Results for films with (110) faces: surface energy and mean nearest-neighbour distance

This table covers 9 films with (110) faces. The surface energy and mean nearest-neighbour distance shown for each were computed with PET-OMAD-S, and the runs were done in UPET 0.3.1.

| crystal | crystal structure | film | surface energy (J/m²) | mean nearest-neighbour distance (Å) |
|---|---|---|---|---|
| SnSiO4(110) | I4_1/amd | 9.3 Å | 1.186 | 1.725 |
| Pb3SeS2(110) | I4/mmm | 11.9 Å | 0.199 | 2.772 |
| CdPb4Te5(110) | I4/m | 14.2 Å | 0.302 | 2.988 |
| TaVC2(110) | P4/mmm | 8.6 Å | 1.420 | 2.070 |
| HfSnS4(110) | Imma | 10.2 Å | 0.457 | 2.469 |
| MgO(110) | zinc blende | 6.4 Å | 1.440 | 1.915 |
| MgAlAg2(110) | Heusler | 6.9 Å | 0.876 | 2.744 |
| CsI(110) | CsCl type | 15.9 Å | 0.109 | 3.860 |
| TaTe4(110) | P4/mcc | 13.8 Å | 0.230 | 2.853 |

In general, crystals with a higher surface energy have a smaller mean nearest-neighbour distance, although the relation is only approximate. The trend does not hold for CdPb4Te5(110) and Pb3SeS2(110). With 0.302 J/m² against 0.199 J/m², CdPb4Te5(110) has the higher surface energy, and still its mean nearest-neighbour distance, at 2.988 Å, is larger than that of Pb3SeS2(110), at 2.772 Å. Of all the crystals listed, CsI(110) has the largest mean nearest-neighbour distance (3.860 Å) and SnSiO4(110) the smallest (1.725 Å).